### Density and volume per atom of elemental crystals

VASP 6.6.1 was used with AM05 for all entries. The table holds density and volume per atom. It covers 10 elemental crystals.

| crystal | structure | density (g/cm³) | volume per atom (Å³) |
|---|---|---|---|
| C | diamond | 3.56 | 5.60 |
| C | Pm-3m | 3.52 | 5.66 |
| W | fcc | 19.15 | 15.94 |
| Al | fcc | 2.78 | 16.11 |
| Ag | fcc | 10.80 | 16.59 |
| As | Pm-3m | 6.42 | 19.38 |
| Cd | bcc | 8.71 | 21.43 |
| Zr | hcp | 6.72 | 22.53 |
| La | hcp | 6.48 | 35.59 |
| Ca | bcc | 1.61 | 41.35 |

Among these crystals, Ca has the largest volume per atom. C (diamond) has the smallest one. There is no clear trend between the volume per atom and the density. High and low values are mixed. Density is the mean atomic mass divided by the volume per atom. With mass in u and volume in Å³, multiply by 1.6605 to get g/cm³. A similar volume per atom does not mean a similar density. W has 15.94 Å³ and Al has 16.11 Å³. Yet their density values are 19.15 g/cm³ and 2.78 g/cm³.